### Computed refractive index at 589 nm with excitons and energy of the first bright exciton of selected crystals of space group I4_1/amd

The following table summarises refractive index at 589 nm with excitons and energy of the first bright exciton for 7 crystals of space group I4_1/amd. The values were computed in VASP at the HSE06+BSE level. Relaxation of the structures had been carried out beforehand with r2SCAN. Unlike the other values, the mean atomic mass was not calculated but taken from the formula.

\begin{tabular}{lrrr}
\hline
crystal & mean atomic mass (u) & refractive index at 589 nm, with excitons & first bright exciton (eV) \\
\hline
ScPO4 & 23.32 & 1.936 & 5.94 \\
ZrSiO4 & 30.55 & 2.039 & 5.81 \\
HfSiO4 & 45.10 & 2.020 & 6.52 \\
TiO2 & 26.62 & 2.584 & 3.60 \\
ZrO2 & 41.07 & 2.157 & 5.22 \\
YPO4 & 30.65 & 1.829 & 7.15 \\
HfO2 & 70.16 & 2.074 & 5.75 \\
\hline
\end{tabular}

The refractive index at 589 nm with excitons is highest for TiO2, with 2.584, and lowest for YPO4, with 1.829. Crystals with a higher refractive index at 589 nm with excitons tend to have a lower energy of the first bright exciton, though not without exceptions.

The tendency does not hold for HfSiO4 compared with ScPO4. With refractive index at 589 nm with excitons values of 2.020 and 1.936, their energies of the first bright exciton are 6.52 eV and 5.94 eV, so the energy of the first bright exciton of HfSiO4 is higher. A steady decrease of the refractive index at 589 nm with excitons is seen when one element is replaced by the next in its group: TiO2 2.584, ZrO2 2.157, HfO2 2.074.